**Data on electron affinity, minimum direct gap and ionisation energy for films with (110) faces**

For 11 films with (110) faces, the table reports electron affinity, minimum direct gap and ionisation energy. All entries come from PBEsol calculations run in the unnamed code.

```
crystal	crystal structure	film	electron affinity (eV)	minimum direct gap (eV)	ionisation energy (eV)
GaAlP2(110)	I-42d	3.9 Å	3.86	2.11	5.8
PbSe(110)	–	9 Å, Pb at the surface	3.73	1.07	4.8
SiGe(110)	zinc blende	9.8 Å, H-capped	3.49	0.98	4.5
SnPb4Se5(110)	I4/mmm	6.1 Å	3.25	0.91	4.2
MgZnO2(110)	P4/mmm	17.0 Å	3.21	2.73	4.6
Cs2Pt3Se2S2(110)	Fmm2	5.6 Å	3.15	0.31	3.5
LaNbO4(110)	C2/c	4.9 Å	2.77	4.24	7.0
ScAlN2(110)	P4/mmm	19.3 Å	2.71	0.95	3.7
SrCl2(110)	fluorite	12.2 Å	1.51	4.61	6.1
LiCl(110)	rock salt	14.3 Å	1.49	5.20	6.7
C(110)	diamond	18.9 Å, H-capped	0.95	2.00	2.9
```

Crystals with a larger minimum direct gap mostly have a higher ionisation energy as well, though not without exceptions. Consider C(110) and SnPb4Se5(110). Although the minimum direct gap of C(110) is larger (2.00 eV against 0.91 eV), its ionisation energy is lower: 2.9 eV against 4.2 eV. Among all entries, LaNbO4(110) shows the highest ionisation energy (7.0 eV) and C(110) the lowest (2.9 eV).